Below are distance to the site's neighbours, substitution energy and change in volume per atom of 8 oxygen-doped crystals. None of the values is measured. They were computed in VASP 6.6.1 with PBE.

```
crystal   crystal structure                                                               defect  mean distance to neighbours (Å)  substitution energy (eV)  change in volume (%)
BN                 wurtzite                                            O-doped, cell of 36 atoms                             1.68                       3.1                 0.695
V2SiS2N2              P-6m2  O-doped, −2.4% biaxial strain in the (0001) plane, cell of 28 atoms                             1.74                       0.4                −1.467
TaNbN                  P31m                                            O-doped, cell of 27 atoms                             2.18                      −0.4                 0.165
B2PN                     Cm                                            O-doped, cell of 32 atoms                             1.84                      −1.1                −0.908
AlBN2                   R3m                                            O-doped, cell of 32 atoms                             2.08                      −1.6                 7.692
GaInN2                  R3m                                            O-doped, cell of 28 atoms                             2.15                      −2.3                 0.804
Sn3N4                P6_3/m                                            O-doped, cell of 28 atoms                             2.16                      −2.4                −0.087
ScAlInN3              P-3m1                                            O-doped, cell of 48 atoms                             2.34                      −2.5                 0.121
```

The trend is negative. A larger distance to the site's neighbours usually comes with a lower substitution energy. O-doped TaNbN and O-doped AlBN2 form an exception. O-doped TaNbN has a larger distance to the site's neighbours (2.18 Å against 2.08 Å). Its substitution energy is higher all the same (−0.4 eV against −1.6 eV). The largest distance to the site's neighbours belongs to O-doped ScAlInN3, at 2.34 Å. The smallest belongs to O-doped BN, at 1.68 Å.

Each defect is neutral. Its energy counts atoms as exchanged with the pure elements.